Films with (10-10) faces, calculated band gap and electron affinity

Calculations with LDA in VASP were carried out for 7 films with (10-10) faces. The table lists the resulting band gap and electron affinity. The geometries used were taken from prior relaxations with PBEsol.

```
crystal         crystal structure              film  band gap (eV)  electron affinity (eV)
CdO(10-10)               wurtzite            15.7 Å           0.15                     5.8
Ge(10-10)                P6_3/mmc  10.4 Å, H-capped           0.61                     3.8
CdTe(10-10)              wurtzite            11.9 Å           1.17                     4.3
GaN(10-10)               wurtzite            13.8 Å           1.65                     4.4
AlN(10-10)               wurtzite            10.8 Å           2.68                     3.3
Al5GaN6(10-10)               P31m             9.4 Å           2.82                     3.3
MgO(10-10)               wurtzite             8.6 Å           2.82                     2.9
```

A larger electron affinity mostly went together with a smaller band gap. Against the tendency, GaN(10-10) shows a larger electron affinity than Ge(10-10) (4.4 eV vs. 3.8 eV), while its band gap is larger (1.65 eV vs. 0.61 eV). A mean band gap of 2.38 eV was found for the 3 crystals that contain nitrogen, compared with 1.19 eV for the remainder.